Below are the calculated elastic constant C12 and longitudinal speed of sound of 9 crystals that contain copper. The calculations used EAM as implemented in LAMMPS.

```json
[
  {"crystal": "NiCu2Pt (I4/mmm)", "C12 (GPa)": 169, "longitudinal speed of sound (km/s)": 4.4},
  {"crystal": "Cu3Au5 (I4/mmm)", "C12 (GPa)": 146, "longitudinal speed of sound (km/s)": 4.0},
  {"crystal": "FeCo2Cu (P4/mmm)", "C12 (GPa)": 132, "longitudinal speed of sound (km/s)": 5.0},
  {"crystal": "Ti2NiCu (P4/nmm)", "C12 (GPa)": 110, "longitudinal speed of sound (km/s)": 5.1},
  {"crystal": "CoCu3 (R-3m)", "C12 (GPa)": 100, "longitudinal speed of sound (km/s)": 4.8},
  {"crystal": "TiCuAg2 (P3m1)", "C12 (GPa)": 96, "longitudinal speed of sound (km/s)": 4.3},
  {"crystal": "Al3CuAg (R3m)", "C12 (GPa)": 82, "longitudinal speed of sound (km/s)": 5.3},
  {"crystal": "AlCoCu2 (R3m)", "C12 (GPa)": 65, "longitudinal speed of sound (km/s)": 4.3},
  {"crystal": "TiAlCu2 (P4/mmm)", "C12 (GPa)": 40, "longitudinal speed of sound (km/s)": 4.6}
]
```

In this table, longitudinal speed of sound and elastic constant C12 show no clear relation to each other.